Results for the mean nearest-neighbour distance and surface energy of films with (010) faces

Using UPET and PET-OMat-S, we determined the mean nearest-neighbour distance and surface energy of 11 films with (010) faces. The table summarizes these results.

```
crystal         crystal structure    film  mean nearest-neighbour distance (Å)  surface energy (J/m²)
Ta2GeTe(010)                 Imm2   5.4 Å                                 2.69                   1.48
TiSi(010)                    Cmmm  12.5 Å                                 2.64                   1.03
HfTiSi4(010)                 Amm2   5.4 Å                                 2.51                   1.91
RuAs2(010)                   Pnnm  15.4 Å                                 2.44                   1.21
CrAs(010)                    Pnma   3.6 Å                                 2.44                   0.74
CuSe2(010)                   Pnnm   9.2 Å                                 2.44                   0.11
WP2(010)                     C2/m   6.3 Å                                 2.37                   1.68
Na2CoRuO4(010)               C2/m   4.5 Å                                 2.05                   1.05
Sc2AlN3(010)                 C2/c   9.3 Å                                 2.04                   2.35
MgCu2O3(010)                 Pmmn   9.5 Å                                 1.96                   1.29
Li2CrO3(010)                   Cc   4.2 Å                                 1.80                   1.01
```

No clear relation between the mean nearest-neighbour distance and the surface energy was found in this table. The mean nearest-neighbour distance ranged from 1.80 Å for Li2CrO3(010) to 2.69 Å for Ta2GeTe(010).